### Computed mean nearest-neighbour distance, work function and density of states near the Fermi level of films with (110) faces that contain tungsten

Here 10 films with (110) faces that contain tungsten are listed with mean nearest-neighbour distance, work function and density of states near the Fermi level. These values were calculated in VASP with PBEsol.

| crystal | crystal structure | film | mean nearest-neighbour distance (Å) | work function (eV) | DOS within 0.2 eV of the Fermi level (states/eV per atom) |
|---|---|---|---|---|---|
| TiTa2W2C5(110) | I4/mmm | 4.4 Å | 2.1062 | 3.706 | 0.435 |
| Ta2W3Si10(110) | – | 11 Å, Ta at the surface | 2.5791 | 3.869 | 0.526 |
| AgW2(110) | – | 13 Å, Ag at the surface | 2.7085 | 4.603 | 0.636 |
| CuPt2W(110) | P4/mmm | 7.8 Å | 2.6448 | 5.095 | 0.693 |
| W(110) | – | 9 Å, W at the surface | 2.6739 | 4.891 | 0.715 |
| TiRu2W(110) | P4/mmm | 8.4 Å | 2.5818 | 4.708 | 0.901 |
| RuW2(110) | – | 13 Å, Ru at the surface | 2.6115 | 4.696 | 1.119 |
| Ta2W(110) | – | 14 Å, W at the surface | 2.7171 | 4.797 | 1.140 |
| WMo6(110) | C2/m | 4.3 Å | 2.4571 | 4.392 | 1.216 |
| TiV2W(110) | Heusler | 4.3 Å | 2.4688 | 4.488 | 1.666 |

Of the crystals in the table, Ta2W(110) has the largest mean nearest-neighbour distance, at 2.7171 Å. The smallest mean nearest-neighbour distance belongs to TiTa2W2C5(110), at 2.1062 Å. The work function and the mean nearest-neighbour distance tend to rise together in this table. Compare CuPt2W(110) with AgW2(110). The work function of CuPt2W(110) is larger: 5.095 eV against 4.603 eV. The mean nearest-neighbour distance of CuPt2W(110) is smaller: 2.6448 Å against 2.7085 Å.